Crystals that contain aluminium: minimum optical phonon frequency, volume per atom and maximum zone-centre phonon frequency without LO shift

With PBEsol in VASP, we calculate the minimum optical phonon frequency, volume per atom and maximum zone-centre phonon frequency without LO shift of 17 crystals that contain aluminium and list them below. The column of mean atomic mass needs no calculation. We read it off the formula.

| crystal | min. optical phonon at Γ (cm⁻¹) | volume per atom (Å³) | mean atomic mass (u) | max. phonon at Γ, no LO shift (cm⁻¹) |
|---|---|---|---|---|
| AlIn4Sb5 (I-4m2) | 26.5 | 33.545 | 109.51 | 300 |
| Al4Sb3As (P-4m2) | 55.3 | 27.640 | 68.52 | 345 |
| Al3InP4 (Amm2) | 63.8 | 21.595 | 39.96 | 431 |
| Al2BSbAs2 (I-4m2) | 56.2 | 21.517 | 56.06 | 559 |
| Li2LaAl3 (P6/mmm) | 112.0 | 19.007 | 38.96 | 492 |
| AlInC (half-Heusler) | -83.2 | 16.128 | 51.27 | 221 |
| ZrAl2Ru (F-43m) | 161.1 | 15.680 | 61.56 | 342 |
| Al2CuIr (P6_3mc) | 59.2 | 14.436 | 77.43 | 387 |
| AlCoAg2 (P4/mmm) | 93.0 | 14.224 | 75.41 | 274 |
| AlNiCu (half-Heusler) | 204.4 | 13.837 | 49.74 | 306 |
| AlRh2Mo (P4/mmm) | 144.9 | 13.703 | 82.19 | 348 |
| Al2Ru (I4/mmm) | 252.7 | 13.679 | 51.68 | 449 |
| AlCu2Mo (F-43m) | 171.0 | 13.278 | 62.51 | 312 |
| AlN (P6_3/mmc) | 271.0 | 9.770 | 20.49 | 688 |
| ScAlGaN3 (I4mm) | 137.0 | 9.767 | 30.61 | 712 |
| Al2InN3 (P-3m1) | 154.8 | 9.705 | 35.13 | 701 |
| Al2O3 (R3m) | 225.7 | 9.103 | 20.39 | 848 |

The volume per atom and the minimum optical phonon frequency mostly move in opposite directions in this table. AlNiCu and ScAlGaN3 break the tendency. The volume per atom is larger for AlNiCu (13.837 Å³, against 9.767 Å³), while the minimum optical phonon frequency is higher for AlNiCu (204.4 cm⁻¹, against 137.0 cm⁻¹). Compare also Al2Ru and Al2InN3: the volume per atom is 13.679 Å³ for Al2Ru and 9.705 Å³ for Al2InN3, so Al2Ru has the larger volume per atom. The minimum optical phonon frequency, however, is higher for Al2Ru (252.7 cm⁻¹) than for Al2InN3 (154.8 cm⁻¹).

When the table shows a frequency below zero, it reports an imaginary mode. That mode signals that the structure is not stable as it stands.